We ran PET-OMat-S calculations in UPET for 10 crystals that contain nitrogen, and the table gives their transverse speed of sound and longitudinal speed of sound. Mean atomic masses are listed for reference. They follow from the formula alone.

| crystal | transverse speed of sound (km/s) | mean atomic mass (u) | longitudinal speed of sound (km/s) |
|---|---|---|---|
| Al2InN3 (P-3m1) | 4.7 | 35.13 | 7.97 |
| Ta2MoCN2 (Amm2) | 3.7 | 82.98 | 6.59 |
| Sc2AlIn3N6 (P2/m) | 4.0 | 45.45 | 6.99 |
| ZrNb2MoN4 (P3m1) | 4.4 | 53.63 | 7.77 |
| TiNb4CN4 (R3m) | 3.9 | 48.75 | 7.58 |
| Sc2Al3InN6 (P31m) | 4.2 | 30.81 | 7.82 |
| Ti2MoCN2 (I4mm) | 4.7 | 38.62 | 8.52 |
| Y3Sc2Al2N7 (R3m) | 4.5 | 36.33 | 7.89 |
| TaNbCN (Pmma) | 3.6 | 74.97 | 6.69 |
| YAl2InN4 (Pm) | 3.6 | 39.21 | 6.80 |

- Ti2MoCN2 tops the table in longitudinal speed of sound with 8.52 km/s, while Ta2MoCN2 comes last with 6.59 km/s.
- Crystals with a higher longitudinal speed of sound mostly have a higher transverse speed of sound as well.
- YAl2InN4 and Ta2MoCN2 go against this. The longitudinal speed of sound is 6.80 km/s for YAl2InN4 and 6.59 km/s for Ta2MoCN2, while the transverse speed of sound is 3.6 km/s for YAl2InN4 and 3.7 km/s for Ta2MoCN2, so YAl2InN4 has the lower transverse speed of sound despite its higher longitudinal speed of sound.

Whether all of these crystals can be made is not something these calculations tell us, and some are known only on paper.